Here we compare 6 point defects in crystals that contain sulfur by their maximum shift of a host atom and maximum gap near the Fermi level. The values are not measured but calculated, with r2SCAN in GPAW 26.7.0.

```
crystal    crystal structure                                             defect  max. shift of a host atom (Å)  max. gap near the Fermi level (eV)
PbS                rock salt                  Cu interstitial, cell of 33 atoms                            0.3                                0.51
W2MoS6                     –                Mo vacancy, sheet, cell of 35 atoms                            0.1                                0.59
Cu2ZnSnS4                I-4         Cu vacancy (site 2 of 2), cell of 31 atoms                            0.1                                0.78
Cd3Se2S                I-4m2                  Cd interstitial, cell of 31 atoms                            0.3                                0.80
ZrSnS4                    Pc                 S-on-Sn antisite, cell of 24 atoms                            0.3                                0.86
Na3AgS2                 Ibam  Ag-on-Na antisite (site 1 of 2), cell of 24 atoms                            0.1                                2.28
```

Knowing the maximum shift of a host atom of a crystal in this table tells us little about its maximum gap near the Fermi level. Of all the crystals listed, the Ag-on-Na antisite in Na3AgS2 has the largest maximum gap near the Fermi level (2.28 eV) and the Cu interstitial in PbS the smallest (0.51 eV).